**Crystals of three elements: volume per atom, band gap and effective electron mass**

Here we consider 12 crystals of three elements and report their volume per atom, band gap and effective electron mass, which were calculated at the WC level with GPAW. The mean atomic mass listed in the table follows from the formula alone and was not computed. Band gaps calculated with WC are usually smaller than measured ones.

\begin{tabular}{lrrrr}
\hline
crystal & volume per atom (Å³) & mean atomic mass (u) & band gap (eV) & electron mass (mₑ) \\
\hline
ScGaO3 (R-3c) & 10.5 & 32.5 & 3.775 & 1.38 \\
BPO4 (I-4) & 10.7 & 17.6 & 7.340 & 0.58 \\
GaCuO2 (P6\_3/mmc) & 11.2 & 41.3 & 0.812 & 0.45 \\
LaGaO3 (cubic perovskite) & 11.8 & 51.3 & 3.300 & 0.59 \\
ScIn3O6 (R3) & 12.4 & 48.5 & 2.153 & 0.27 \\
TiNiSi (half-Heusler) & 14.1 & 44.9 & 0.774 & 0.87 \\
CaCo2S4 (spinel) & 17.9 & 40.9 & 0.798 & 0.58 \\
CaCo2Se4 (spinel) & 20.9 & 67.7 & 0.524 & 0.42 \\
LiSbS2 (P3m1) & 24.7 & 48.2 & 0.449 & 0.85 \\
Zn2TeSe (Pmc2\_1) & 24.9 & 84.3 & 1.035 & 0.09 \\
SrIF (P4/nmm) & 26.0 & 77.8 & 4.326 & 0.37 \\
CsInS2 (I4/mcm) & 29.1 & 78.0 & 2.102 & 0.29 \\
\hline
\end{tabular}

Crystals with a higher mean atomic mass tend to have a smaller effective electron mass. An example of an exception is provided by TiNiSi and BPO4. The mean atomic mass is higher for TiNiSi (44.9 u) than for BPO4 (17.6 u), but the effective electron mass is larger for TiNiSi, at 0.87 mₑ against 0.58 mₑ. For the 3 entries that contain gallium, the mean effective electron mass comes to 0.81 mₑ. The other entries average 0.48 mₑ.